### Crystals that contain tin: calculated density, volume per atom and band gap

The table below lists the density, volume per atom and band gap of 6 crystals that contain tin, as calculated with PW91 in ABINIT. The mean atomic mass is included for reference. It is determined by the formula, not by the calculations.

```
crystal	structure	density (g/cm³)	volume per atom (Å³)	band gap (eV)	mean atomic mass (u)
LuAuSn	half-Heusler	11.06	24.6	0.000	163.55
MgCuSn	half-Heusler	5.65	20.2	0.000	68.85
SnO2	rutile	6.68	12.5	0.729	50.24
Si3Sn5	P-43m	4.70	29.9	0.000	84.73
SnO2	P4_2/mnm	6.68	12.5	0.729	50.24
SnPbO3	cubic perovskite	8.91	13.9	1.081	74.78
```

The 3 crystals that contain oxygen have a mean volume per atom of 13.0 Å³, compared with 24.9 Å³ for the remaining crystals. A tendency is apparent: where the mean atomic mass is higher, the volume per atom is usually larger as well. This does not hold for LuAuSn and Si3Sn5. The mean atomic mass is 163.55 u for LuAuSn and 84.73 u for Si3Sn5, whereas the volume per atom is 24.6 Å³ for LuAuSn and 29.9 Å³ for Si3Sn5, so that the volume per atom of LuAuSn is smaller.

Volumes calculated with PW91 tend to be slightly larger than measured ones, so the densities are slightly too low.